Computed density of states near the Fermi level and formation energy for crystals of two elements

Below are 13 crystals of two elements. The columns give their density of states near the Fermi level and formation energy. These values come from LAK calculations in VASP 6.6.1.

```
crystal   structure  DOS within 0.2 eV of the Fermi level (states/eV per atom)  formation energy (eV/atom)
Ge3C           P3m1                                                       0.06                      0.5836
TaRh3    Cu3Au type                                                       0.51                     -0.5951
TiPd      CsCl type                                                       1.46                     -0.3323
Mg2Pb     CdI2 type                                                       0.34                      0.0753
TaB2       I4_1/amd                                                       0.29                     -0.6179
AlGa      CsCl type                                                       0.40                      0.2082
AlMo3         Fm-3m                                                       0.83                     -0.0344
LiMg      CsCl type                                                       0.38                     -0.0540
TiAu         P4/nmm                                                       0.48                     -0.4069
VMo       CsCl type                                                       0.83                     -0.1103
HfPt2        I4/mmm                                                       0.45                     -1.1657
PtRh           R-3m                                                       1.74                     -0.0246
AlP       rock salt                                                       0.26                     -0.2600
```

Knowing the density of states near the Fermi level does not help to predict the formation energy for these crystals. PtRh has the highest density of states near the Fermi level in the table, at 1.74 states/eV per atom. Ge3C has the lowest, at 0.06 states/eV per atom.